The minimum direct gap and electron affinity of 14 films with (110) faces were computed with HSE06@PBE. GPAW 26.7.0 was used for all runs, and the table shows the results. These calculations start from structures relaxed with a different method, LDA.

| crystal | crystal structure | film | minimum direct gap (eV) | electron affinity (eV) |
|---|---|---|---|---|
| MgO(110) | zinc blende | 9.6 Å | 4.808 | 2.28 |
| ZrHfO4(110) | I4_1/a | 5.3 Å | 4.703 | 1.51 |
| ZnTe(110) | zinc blende | 6.4 Å | 2.785 | 3.52 |
| SiO2(110) | rutile | 11.8 Å | 6.019 | 3.28 |
| AlN(110) | zinc blende | 13.8 Å | 4.183 | 2.46 |
| ZrO2(110) | I4_1/amd | 5.6 Å | 5.855 | 2.00 |
| Na2S(110) | antifluorite | 15.8 Å | 3.443 | 2.02 |
| AlAgTe2(110) | I-42d | 8.8 Å | 2.230 | 3.71 |
| CsCl(110) | CsCl type | 8.4 Å | 5.631 | 0.78 |
| MgZnO2(110) | P4/mmm | 6.3 Å | 4.433 | 2.71 |
| Ga2SbAs(110) | – | 9 Å, As at the surface | 1.257 | 3.83 |
| CdTe(110) | zinc blende | 6.8 Å | 2.277 | 3.39 |
| In3SbP2(110) | – | 12 Å, Sb at the surface | 1.094 | 3.61 |
| ZrSiO4(110) | I4_1/amd | 9.3 Å | 6.481 | 2.60 |

In general, a larger minimum direct gap goes with a smaller electron affinity. SiO2(110) and Na2S(110) go against this. SiO2(110) has a larger minimum direct gap (6.019 eV against 3.443 eV), yet its electron affinity is larger (3.28 eV against 2.02 eV). At the top of the range in electron affinity is Ga2SbAs(110), with 3.83 eV. At the bottom is CsCl(110), with 0.78 eV.